## Computed bulk modulus, formation energy and shear modulus, crystals of four elements

The table below lists the bulk modulus, formation energy and shear modulus of 12 crystals of four elements, which we calculate with PET-OMat-S in UPET 0.3.1.

```
crystal              bulk modulus (GPa)  formation energy (eV/atom)  shear modulus (GPa)
Ga4In2Sb3As3 (P3m1)                46.6                     -0.1873                 26.7
Al2In4As5P (P1)                    55.6                     -0.3171                 30.5
Ga4In2As3P3 (Cm)                   61.3                     -0.3100                 36.5
HfNi2PtSi4 (Pm)                   150.1                     -0.4697                 42.1
Al5AsP3N (Imm2)                    89.9                     -0.5971                 49.0
CoCuSiGe (Pmc2_1)                 133.7                     -0.1155                 49.2
YZr2Al3Ni3 (Ima2)                 113.9                     -0.6397                 51.7
Al8Ni6CuPt (Pmmm)                 155.1                     -0.6413                 62.8
AlGaB4As6 (Cm)                     99.9                      0.0149                 71.4
ZrHfTi3N5 (Imm2)                  254.1                     -1.7616                143.2
HfTi3CN3 (R3m)                    255.2                     -1.5638                160.1
Ta2CrCN2 (P-6m2)                  277.2                     -0.6118                168.4
```

In most cases, a higher bulk modulus goes together with a lower formation energy. One departure is seen for CoCuSiGe, whose bulk modulus of 133.7 GPa is higher than the 55.6 GPa of Al2In4As5P, while its formation energy of -0.1155 eV/atom is higher than the -0.3171 eV/atom of Al2In4As5P. On average, the formation energy comes to -1.2650 eV/atom for the 3 crystals that contain hafnium and to -0.3783 eV/atom for the rest.